**Surface energy and mean nearest-neighbour distance of films that contain tungsten**

Calculation setup: PET-OMat-S, code UPET 0.3.1. The table gives surface energy and mean nearest-neighbour distance for 10 films that contain tungsten.

```
crystal,crystal structure,film,surface energy (J/m²),mean nearest-neighbour distance (Å)
Hf2W2N5(010),C2/m,8.5 Å,1.1,2.072
NiW3(111),Cu3Au type,8.9 Å,2.7,2.697
RuWO4(100),P-42_1m,9.5 Å,1.5,1.939
NbW8(100),I4/mmm,14.3 Å,4.0,2.698
NiPtW(010),Imm2,9.4 Å,2.9,2.608
CaWO4(001),I4_1/a,8.6 Å,0.4,1.920
WSi2(0001),P6_222,6.6 Å,1.7,2.556
W4Mo(100),C2/m,6.4 Å,3.5,2.609
TiNi4W(100),C2/m,11.7 Å,2.4,2.526
RuWN(100),P4/nmm,7.0 Å,2.9,2.201
```

Of all entries, NbW8(100) has the highest surface energy, at 4.0 J/m². CaWO4(001) has the lowest, at 0.4 J/m². As a rule, mean nearest-neighbour distance and surface energy go up together here: a larger mean nearest-neighbour distance mostly comes with a higher surface energy. WSi2(0001) goes against this: its mean nearest-neighbour distance is larger than that of RuWN(100) (2.556 Å against 2.201 Å), yet its surface energy is lower (1.7 J/m² against 2.9 J/m²).